For 15 crystals of space group C2/m we have calculated the band gap and mean nearest-neighbour distance with r2SCAN, and the runs were done in the unnamed code. The results are tabulated below.

```
crystal        band gap (eV)  mean nearest-neighbour distance (Å)
Ta2Nb3P5                0.00                               2.4862
Si                      0.42                               2.3397
GeSnSeS3                0.47                               2.4818
Al2NiRh                 0.00                               2.5077
Bi4AsIO4                0.55                               2.4228
Li2GaInO4               3.58                               2.0387
HfSi3O8                 4.12                               1.8048
Sc2InCu3O6              2.10                               1.9031
Ba2SrCaAg4Bi4           0.00                               3.0649
SiGeO4                  4.73                               1.7949
Zr3Ti2NbN6              0.00                               2.1939
Tl2BiSbTe4              0.47                               3.1897
TaCu5                   0.00                               2.5258
ZrHfTiN3                0.00                               2.1950
CoW7                    0.00                               2.7034
```

Of the crystals listed, Tl2BiSbTe4 has the largest mean nearest-neighbour distance, at 3.1897 Å, whilst SiGeO4 has the smallest, at 1.7949 Å. Where the band gap is larger, the mean nearest-neighbour distance is mostly smaller, though not in every case. Tl2BiSbTe4 goes against this: its band gap is larger than that of Zr3Ti2NbN6 (0.47 eV against 0.00 eV), yet its mean nearest-neighbour distance is larger (3.1897 Å against 2.1939 Å).